## Computed band gap and formation energy in crystals of 5 elements

The table lists the band gap and formation energy of 8 crystals of 5 elements, calculated with PBE in Quantum ESPRESSO. The mean atomic mass requires no calculation beyond the formula, so it is not a computed result.

```
crystal         structure  band gap (eV)  formation energy (eV/atom)  mean atomic mass (u)
AlGa3In4SbN7           Pm            0.0                      -0.093                 57.20
Fe2Co6Ni6PdPt        I4mm            0.0                      -0.023                 69.93
Sc2GaSbTe5Se           Pm            0.0                      -0.737                 99.84
Ga4In4Sb3As3P2         C2            0.0                      -0.194                 86.89
Al2GaInSb2As2        Fmm2            0.2                      -0.239                 78.98
AlGaInAsP2           Pmm2            1.0                      -0.391                 58.07
Hf4As2BrClO4           P1            1.2                      -2.185                 86.93
TaCu2AgTe2S2           P2            1.3                      -0.424                 91.90
```

On the whole, the crystals whose formation energy is higher are those whose mean atomic mass is lower. The trend does not hold everywhere. Compared with AlGaInAsP2, Ga4In4Sb3As3P2 has a higher formation energy (-0.194 eV/atom against -0.391 eV/atom), but its mean atomic mass is higher (86.89 u against 58.07 u). Grouping the table shows a mean formation energy of -0.229 eV/atom among the 4 crystals that contain indium and of -0.842 eV/atom among the remainder.